**Calculated Poisson's ratio, maximum zone-centre phonon frequency without LO shift and transverse speed of sound: crystals that contain silicon**

Below are Poisson's ratio, maximum zone-centre phonon frequency without LO shift and transverse speed of sound for 10 crystals that contain silicon. The values were computed with AM05, using SIESTA.

| crystal | Poisson's ratio | max. phonon at Γ, no LO shift (cm⁻¹) | transverse speed of sound (km/s) |
|---|---|---|---|
| TiSiO4 (I-4m2) | 0.3094 | 802.7 | 4.9 |
| Mg2Si (antifluorite) | 0.1847 | 284.9 | 4.8 |
| Mg2SiSnO6 (Cm) | 0.2848 | 931.1 | 3.2 |
| CoSi (P2_13) | 0.2687 | 454.6 | 4.5 |
| SnSiO4 (F-43m) | 0.4251 | 1054.9 | 2.5 |
| MoSiAs (P4/nmm) | 0.2788 | 465.1 | 3.5 |
| NbNiSi (half-Heusler) | 0.3186 | 315.2 | 3.4 |
| TiSiO4 (Cmmm) | 0.2599 | 853.2 | 5.9 |
| TaNiSi (half-Heusler) | 0.3259 | 318.7 | 2.8 |
| Mg2TiSiO6 (Cm) | 0.2686 | 975.1 | 4.3 |

The data show no clear dependence of maximum zone-centre phonon frequency without LO shift on transverse speed of sound. The 5 crystals that contain oxygen have a mean maximum zone-centre phonon frequency without LO shift of 923.4 cm⁻¹, the others one of 367.7 cm⁻¹. The highest maximum zone-centre phonon frequency without LO shift belongs to SnSiO4, at 1054.9 cm⁻¹. The lowest belongs to Mg2Si, at 284.9 cm⁻¹.